**Table of formation energy and volume per atom for crystals of space group P-4m2 that contain antimony**

The table below lists the formation energy and volume per atom of 11 crystals of space group P-4m2 that contain antimony, all of which I calculated with PBEsol in VASP.

```
crystal,formation energy (eV/atom),volume per atom (Å³)
GaBSb2,0.274,22.8
AlBiSb2,0.165,35.4
CuSbTe2,0.100,32.0
InAuSb2,0.084,31.5
In2Cu2SnSb,0.001,21.4
Mn2NiCuSb2,-0.016,17.2
GaIn5Sb6,-0.066,33.7
Ga3InSb4,-0.094,30.1
K2AgBiSb2,-0.223,33.0
Li4AgAuSb2,-0.507,17.4
Pr2TaSbTe2,-0.639,26.6
```

Of the crystals listed, AlBiSb2 has the largest volume per atom, 35.4 Å³, and Mn2NiCuSb2 the smallest, 17.2 Å³. Sorting the crystals by formation energy brings no clear order into their volume per atom.